I ran PBE calculations in GPAW 26.7.0 for 9 films that contain silicon. The table gives the resulting ionisation energy and electron affinity for each of them.

```
crystal         crystal structure                    film  ionisation energy (eV)  electron affinity (eV)
ZrSiO4(100)                 I-4m2                   3.8 Å                   7.291                     3.6
CdSiO3(100)                  C2/m                  20.2 Å                   6.970                     4.9
MgSiO3(11-20)                 R3c                   4.9 Å                   6.288                     3.1
SiC(110)              zinc blende        12.3 Å, H-capped                   4.989                     3.1
Si2SnC3(100)                 Imm2                   8.1 Å                   4.970                     4.8
ZnSiAsP(11-20)                R3m                   5.8 Å                   4.970                     4.9
CoMoSi(110)                     –  8 Å, Co at the surface                   4.737                     4.7
SiSn(10-10)              wurtzite         7.4 Å, H-capped                   4.640                     3.6
Si2GeSn(11-20)               P3m1        10.3 Å, H-capped                   4.588                     3.5
```

Among these crystals, knowing the electron affinity tells me little about the ionisation energy.